## Table of computed change in volume per atom, substitution energy and distance to the site's neighbours for sodium-doped crystals

We report the change in volume per atom, substitution energy and distance to the site's neighbours of 11 sodium-doped crystals. Every value results from a calculation with PET-OMat-S in UPET.

| crystal | crystal structure | defect | change in volume (%) | substitution energy (eV) | mean distance to neighbours (Å) |
|---|---|---|---|---|---|
| MgAlGaO4 | Imma | Na-doped, cell of 28 atoms | 2.525 | 4.454 | 2.128 |
| Li2O | antifluorite | Na-doped, cell of 24 atoms | 5.468 | 1.803 | 2.146 |
| Li2TaNbO6 | R3 | Na-doped, cell of 40 atoms | 2.163 | 0.716 | 2.341 |
| HfSiO4 | I4_1/amd | Na-doped, cell of 36 atoms | 2.422 | 12.722 | 2.373 |
| Mg2ZnCdO4 | P4/mmm | Na-doped, cell of 32 atoms | 0.489 | 2.319 | 2.379 |
| BaCaF4 | R-3m | Na-doped, cell of 24 atoms | -2.959 | 5.990 | 2.637 |
| WSi2 | I4/mmm | Na-doped, cell of 48 atoms | 0.880 | 4.509 | 2.687 |
| MgZnSe2 | P6_3mc | Na-doped, +1.2% biaxial strain in the (0001) plane, cell of 32 atoms | 0.950 | 1.407 | 2.702 |
| RbKH2 | R-3m | Na-doped, cell of 28 atoms | -2.705 | 0.312 | 2.717 |
| HfW2 | cubic Laves | Na-doped, cell of 24 atoms | 0.385 | 4.416 | 3.208 |
| SrCa3Mg8 | P3m1 | Na-doped, cell of 36 atoms | -0.292 | 0.410 | 3.721 |

The distance to the site's neighbours and the change in volume per atom run in opposite directions: where the distance to the site's neighbours is larger, the change in volume per atom is usually smaller. The trend does not hold for Na-doped HfW2 and Na-doped BaCaF4. Although the distance to the site's neighbours of Na-doped HfW2 is larger (3.208 Å against 2.637 Å), its change in volume per atom is larger (0.385 % against -2.959 %). We find a further counterexample in Na-doped MgZnSe2 and Na-doped Mg2ZnCdO4. With 2.702 Å, Na-doped MgZnSe2 has the larger distance to the site's neighbours, while Na-doped Mg2ZnCdO4 reaches 2.379 Å. The change in volume per atom of Na-doped MgZnSe2, however, is larger, at 0.950 % compared with 0.489 % for Na-doped Mg2ZnCdO4. Na-doped BaCaF4 and Na-doped WSi2 have nearly the same distance to the site's neighbours (2.637 Å and 2.687 Å) but clearly different change in volume per atom (-2.959 % and 0.880 %). The 5 crystals that contain oxygen have a mean change in volume per atom of 2.613 %, and the remaining ones a mean change in volume per atom of -0.624 %.

The defects carry no charge, and we compute their energies with the pure elements as the reservoir for exchanged atoms.